Calculated basal-plane lattice thermal conductivity at 300 K and minimum direct gap across crystals that contain cadmium

For 8 crystals that contain cadmium, we calculated basal-plane lattice thermal conductivity at 300 K and minimum direct gap with r2SCAN as implemented in the unnamed plane-wave code, and the results are collected below.

```
crystal	basal-plane lattice thermal conductivity at 300 K (W/(m K))	minimum direct gap (eV)
Mg2Zn2CdSe5 (I-4m2)	9	2.0
ZnCd2Se3 (P3m1)	5	1.1
Zn2CdHgS4 (R3m)	2	1.0
MgCdSe2 (I-42d)	6	2.1
ZnCd5S6 (P3m1)	8	1.6
Zn3CdS4 (P-4m2)	14	2.2
Cd5HgTe4Se2 (P3m1)	2	0.4
ZnCd2S3 (P3m1)	8	1.7
```

For the minimum direct gap, the extremes are Zn3CdS4 (2.2 eV) and Cd5HgTe4Se2 (0.4 eV). The basal-plane lattice thermal conductivity at 300 K and the minimum direct gap tend to go up together: where the basal-plane lattice thermal conductivity at 300 K is higher, the minimum direct gap is mostly larger as well. The tendency does not hold for ZnCd5S6 compared with MgCdSe2. Although the basal-plane lattice thermal conductivity at 300 K of ZnCd5S6 is higher, at 8 W/(m K) against 6 W/(m K), its minimum direct gap of 1.6 eV is smaller than the 2.1 eV of MgCdSe2.